The table gives the work function, surface energy, density of states near the Fermi level and maximum atomic spin moment calculated for 6 films with (100) faces that contain oxygen. The calculations were performed with the unnamed code at the r2SCAN level.

| crystal | crystal structure | film | work function (eV) | surface energy (J/m²) | DOS within 0.2 eV of the Fermi level (states/eV per atom) | max. spin moment of an atom (μB) |
|---|---|---|---|---|---|---|
| Sr2FeCuSO3(100) | P4/nmm | 9.6 Å | 3.271 | 0.9 | 0.10 | 3.906 |
| VO2(100) | Pnma | 18.5 Å | 5.951 | 0.5 | 0.29 | 1.000 |
| Sr2Fe2Se2OF2(100) | I4/mmm | 6.0 Å | 4.014 | 0.9 | 0.10 | 3.605 |
| Sr2CoCu2S2O2(100) | I4/mmm | 7.6 Å | 3.756 | 0.8 | 0.14 | 2.426 |
| CaRuO3(100) | Pnma | 11.1 Å | 4.505 | 1.4 | 0.20 | 1.097 |
| TiNbO4(100) | I-4m2 | 5.9 Å | 3.569 | 0.9 | 0.18 | 0.211 |

A larger maximum atomic spin moment is generally accompanied by a lower density of states near the Fermi level, although the trend is not strict. Contrary to this tendency, VO2(100) has a larger maximum atomic spin moment than TiNbO4(100) (1.000 μB against 0.211 μB), while its density of states near the Fermi level is higher (0.29 states/eV per atom against 0.18 states/eV per atom). The smallest maximum atomic spin moment is obtained for TiNbO4(100), with 0.211 μB, and the largest for Sr2FeCuSO3(100), with 3.906 μB.